### Elastic constant C44, elastic constant C33 and mean nearest-neighbour distance of crystals that contain silicon

Below you'll find the elastic constant C44, elastic constant C33 and mean nearest-neighbour distance of 11 crystals that contain silicon. Everything was calculated in Quantum ESPRESSO at the PBEsol level. Just to be clear, the mean atomic mass comes from the formula, not from the calculations.

```
crystal,C44 (GPa),mean atomic mass (u),C33 (GPa),mean nearest-neighbour distance (Å)
WSi2 (P6_222),147,80.00,441.6,2.56
MoSi2 (P6_222),150,50.71,444.0,2.55
SiSn (R-3m),23,73.40,114.7,2.54
TiPdSi (P-62m),113,60.79,243.0,2.50
CrSi2 (P6_222),160,36.06,438.8,2.45
ZrNi2Si2 (I4/mmm),104,52.96,296.0,2.37
Si7Ge (P-4m2),73,33.65,151.8,2.36
ZrFe2Si2 (I4/mmm),108,51.82,293.3,2.36
Si3GeO8 (R-3),236,23.74,550.5,1.81
SiO2 (rutile),239,20.03,715.3,1.77
ZrHfSiGeO8 (I-4m2),95,41.54,466.5,1.76
```

In most cases, a crystal with a higher elastic constant C33 also has a higher elastic constant C44. One exception is ZrHfSiGeO8 against TiPdSi: ZrHfSiGeO8 has the higher elastic constant C33 (466.5 GPa versus 243.0 GPa), but its elastic constant C44 is lower, 95 GPa versus 113 GPa. SiO2 has the highest elastic constant C33 here, 715.3 GPa. At the other end is SiSn, with 114.7 GPa. The series CrSi2 438.8 GPa, MoSi2 444.0 GPa, WSi2 441.6 GPa changes just one element down the group, yet elastic constant C33 has no consistent direction. Take the 3 crystals that contain oxygen: mean elastic constant C33 577.4 GPa. The others: mean elastic constant C33 302.9 GPa.